The table lists 17 point defects in crystals that contain titanium. For each, it gives the defect formation energy and density of states near the Fermi level. All values were calculated with r2SCAN in GPAW.

```
crystal      crystal structure                                                                   defect  defect formation energy (eV)  DOS within 0.4 eV of the Fermi level (states/eV per atom)
TiW                  CsCl type                                              W vacancy, cell of 31 atoms                           1.6                                                      1.386
Ti                         hcp                                         H interstitial, cell of 37 atoms                          -0.5                                                      1.061
TiTaC                     P3m1                                      Ti-on-Ta antisite, cell of 27 atoms                           0.0                                                      0.712
Ti3Co3Si2Ge              P-62m                                      Ge-on-Si antisite, cell of 27 atoms                           0.5                                                      0.646
Ti3V2Si3              P6_3/mcm                                              V vacancy, cell of 31 atoms                           2.9                                                      0.623
Ti2Ag2SiGe              Pmn2_1  Si-on-Ag antisite (next to 2 Ag, 3 Ge, 1 Si and 6 Ti), cell of 24 atoms                           0.2                                                      0.591
Ti3NbC2                   Imm2                               Ti vacancy (site 3 of 3), cell of 23 atoms                           4.6                                                      0.574
TiAl4Cu                   Cmmm                                      Al-on-Cu antisite, cell of 24 atoms                           0.8                                                      0.470
Ti3NbO8                   Pmm2                                O vacancy (site 6 of 6), cell of 23 atoms                           5.5                                                      0.464
HfTiMo2N2                   Pm                                         B interstitial, cell of 25 atoms                           0.6                                                      0.445
TiAl3                   I4/mmm                                             Ti vacancy, cell of 35 atoms                           0.9                                                      0.417
HfTiN2                    Pmmn                                             Hf vacancy, cell of 31 atoms                           2.5                                                      0.358
ZrTiCN                     R3m                                      Ti-on-Zr antisite, cell of 28 atoms                           0.2                                                      0.299
HfTiSi3Ge                   Cm               Ge vacancy (next to 4 Hf, 2 Si and 2 Ti), cell of 23 atoms                           0.7                                                      0.284
Zr2TiN3                 I4/mmm                                             Zr vacancy, cell of 29 atoms                           2.7                                                      0.284
ZrTi3Si8                  Amm2                        Zr-on-Ti antisite (site 1 of 2), cell of 36 atoms                          -0.3                                                      0.254
TiBe12                  I4/mmm                              Be vacancy (14-fold site), cell of 51 atoms                           1.7                                                      0.212
```

The top value of the defect formation energy belongs to the O vacancy in Ti3NbO8: 5.5 eV. The bottom value belongs to the H interstitial in Ti: -0.5 eV. The defect formation energy and the density of states near the Fermi level show no clear relation in this table.